**The volume per atom and basal-plane phonon-limited resistivity at 300 K of some crystals that contain hafnium**

For 14 crystals that contain hafnium, we worked out the volume per atom and basal-plane phonon-limited resistivity at 300 K. The method was r2SCAN, and the program was the unnamed code. The table shows the values.

```
crystal     structure  volume per atom (Å³)  basal-plane phonon-limited resistivity at 300 K (μΩ cm)
HfMoPC           P3m1                13.743                                                     49.6
Hf2InC           R-3m                17.567                                                      9.2
HfTiN2            R3m                13.308                                                     27.1
Hf2GaC       P6_3/mmc                16.203                                                     13.9
HfB2           P6/mmm                 9.882                                                      4.7
HfTiC             R3m                14.739                                                     28.4
ZrHf3Al2C2       P3m1                16.751                                                     13.0
ZrHfN2          P-6m2                11.835                                                     37.6
Hf2RuC       P6_3/mmc                15.099                                                     46.2
HfAlWC          P-6m2                14.605                                                     60.8
HfNbV2N4         P3m1                 9.840                                                     24.8
Hf2Al3Ni         R-3m                16.089                                                     33.3
Hf2C             R-3m                16.343                                                     31.0
HfTiCN         P4/mmm                10.981                                                     15.8
```

In this table, the basal-plane phonon-limited resistivity at 300 K and the volume per atom do not seem to be related. Of all the crystals, HfAlWC has the highest basal-plane phonon-limited resistivity at 300 K (60.8 μΩ cm). HfB2 has the lowest basal-plane phonon-limited resistivity at 300 K (4.7 μΩ cm).